# Numerical experiment: formation energy, density and lattice parameter a of crystals of space group R3 that contain gold

The table lists the formation energy, density and lattice parameter a of 7 crystals of space group R3 that contain gold, all calculated with r2SCAN in GPAW.

| crystal | formation energy (eV/atom) | density (g/cm³) | a (Å) |
|---|---|---|---|
| CuAuSn2 | -0.06 | 9.89 | 7.398 |
| In6NiCu2Ag3Au3 | -0.09 | 10.19 | 7.796 |
| MgBe4Au3 | -0.11 | 10.26 | 6.442 |
| In6Ni2CuAg3Au3 | -0.08 | 10.26 | 7.777 |
| Be4InAu3 | 0.01 | 11.29 | 6.657 |
| Be4CdAu3 | -0.02 | 11.47 | 6.602 |
| Au4SnSb | 0.06 | 13.55 | 5.575 |

Sorting the table by lattice parameter a shows the density decreasing for the most part. An exception is Be4InAu3: its lattice parameter a is larger than that of MgBe4Au3 (6.657 Å against 6.442 Å), yet its density is higher (11.29 g/cm³ against 10.26 g/cm³). For the 3 crystals that contain copper, the mean lattice parameter a comes to 7.657 Å. The remaining crystals average 6.319 Å. The largest lattice parameter a belongs to In6NiCu2Ag3Au3 (7.796 Å) and the smallest to Au4SnSb (5.575 Å).